**Calculated change in volume per atom, distance to the site's neighbours and substitution energy of point defects in crystals that contain oxygen**

Below are 9 point defects in crystals that contain oxygen. For each one the change in volume per atom, distance to the site's neighbours and substitution energy were calculated with MACE-MPA-0+D3(BJ), using MACE 0.3.16.

| crystal | crystal structure | defect | change in volume (%) | mean distance to neighbours (Å) | substitution energy (eV) |
|---|---|---|---|---|---|
| MgZn2O3 | R3 | Al-doped, cell of 24 atoms | -0.48 | 1.802 | -2.685 |
| ZrTi3O8 | Cm | N-doped, cell of 36 atoms | 0.04 | 1.930 | 3.756 |
| SrTiO3 | P4/mmm | Ta-doped, −0.75% biaxial strain in the (001) plane, cell of 40 atoms | 0.77 | 1.968 | 0.263 |
| AlInCdO4 | R3m | Ga-doped, cell of 28 atoms | 1.17 | 1.972 | 2.605 |
| ZnO | zinc blende | Cu-doped, cell of 32 atoms | -0.08 | 2.005 | 2.415 |
| TiO2 | Pbcn | Pd-doped, cell of 24 atoms | 0.90 | 2.019 | 8.382 |
| MgO | I4/mmm | P-doped, +0.8% biaxial strain in the (001) plane, cell of 54 atoms | 1.64 | 2.263 | 8.626 |
| Mg4GeSnO8 | P3m1 | Li-doped, cell of 28 atoms | 1.73 | 2.279 | 3.256 |
| LiNbO3 | R3c | Se-doped, cell of 40 atoms | 4.03 | 2.451 | 4.614 |

Of all the crystals, Se-doped LiNbO3 has the largest distance to the site's neighbours. It is 2.451 Å. At the other end stands Al-doped MgZn2O3, with 1.802 Å. Sort the crystals by change in volume per atom. The distance to the site's neighbours then mostly grows as well. So a larger change in volume per atom tends to mean a larger distance to the site's neighbours. The trend has exceptions. One is Ta-doped SrTiO3. Its change in volume per atom is 0.77 %, above the -0.08 % of Cu-doped ZnO. But its distance to the site's neighbours, 1.968 Å, is smaller than the 2.005 Å of Cu-doped ZnO.